Calculated change in volume per atom and distance to the site's neighbours of point defects in crystals that contain hydrogen

Calculations with SevenNet-l3i5, run in SevenNet 0.13.0, supply the change in volume per atom and distance to the site's neighbours of the 16 point defects in crystals that contain hydrogen in the table.

```
crystal   crystal structure                                           defect  change in volume (%)  mean distance to neighbours (Å)
ZrHfH4                 C2/m                                            25% F                  27.6                             2.55
CaNiH3     cubic perovskite                       Cd-doped, cell of 35 atoms                  −0.2                             2.60
ZrTi2H3                Ama2                       Sn-doped, cell of 24 atoms                  −1.5                             2.97
K2LiAlH6               R-3m                       Na-doped, cell of 40 atoms                   4.0                             2.25
GdH2               fluorite                                           25% Lu                  −3.3                             2.20
Hf2HC                  R-3m                        N-doped, cell of 28 atoms                   0.1                             2.26
BaH2               fluorite                       Sr-doped, cell of 48 atoms                  −2.3                             2.61
Sr2CoH6               Fm-3m                       Sb-doped, cell of 36 atoms                   0.0                             2.71
InHO2                Pmn2_1                        P-doped, cell of 32 atoms                   6.0                             1.88
Mg3H3N                Pm-3m                       Li-doped, cell of 28 atoms                  −0.8                             2.15
SrLiTiH6              F-43m                       Pt-doped, cell of 36 atoms                  −1.6                             1.66
Li4RhH4                I4/m                        N-doped, cell of 36 atoms                   1.7                             1.93
TiH2               fluorite                        O-doped, cell of 24 atoms                   2.4                             1.99
FeHSe2                 Pnnm  25% Mg, +0.8% biaxial strain in the (001) plane                   5.0                             2.62
NaTeHO4              P2_1/c                       Hg-doped, cell of 28 atoms                  −3.2                             2.46
RbLi2H3               P-3m1                                         12.5% Mg                   3.1                             2.17
```

The change in volume per atom ranges from −3.3 % for GdH2 with 25% Lu to 27.6 % for ZrHfH4 with 25% F. Across the table, the change in volume per atom and the distance to the site's neighbours appear unrelated.